18 crystals of space group Amm2. Columns: Young's modulus and volume per atom. Values calculated with PET-MAD-S 1.6, run in UPET 0.3.1.

| crystal | Young's modulus (GPa) | volume per atom (Å³) |
|---|---|---|
| InAg7Au2Sn2 | 43 | 19.3 |
| Ge4SnPb3 | 50 | 31.4 |
| In3Ag7Au2 | 54 | 18.9 |
| Ge7Pb | 72 | 25.3 |
| La3GaIn2Pt3 | 93 | 23.2 |
| Pd2Pt4Si3 | 96 | 14.5 |
| Mg3Cu5 | 97 | 14.3 |
| Th3AlGa2Rh3 | 105 | 20.4 |
| PdPtSi | 111 | 14.4 |
| Al12SbAsP10 | 112 | 21.4 |
| Si5Sn | 118 | 22.3 |
| TiTaAl4 | 196 | 15.7 |
| HfTiSi4 | 233 | 15.1 |
| WMoSO3 | 236 | 12.8 |
| V2Si3Ge | 319 | 12.8 |
| VMoSi3Ge | 365 | 13.3 |
| Hf3Nb5C5N3 | 376 | 11.5 |
| Zr3HfC3N | 391 | 12.7 |

Zr3HfC3N has the highest Young's modulus in the table, 391 GPa. InAg7Au2Sn2 has the lowest, 43 GPa. In most rows a larger volume per atom goes with a lower Young's modulus. Si5Sn and Pd2Pt4Si3 go against the trend. Volume per atom: 22.3 Å³ and 14.5 Å³. Young's modulus: 118 GPa and 96 GPa, so the Young's modulus of Si5Sn is higher.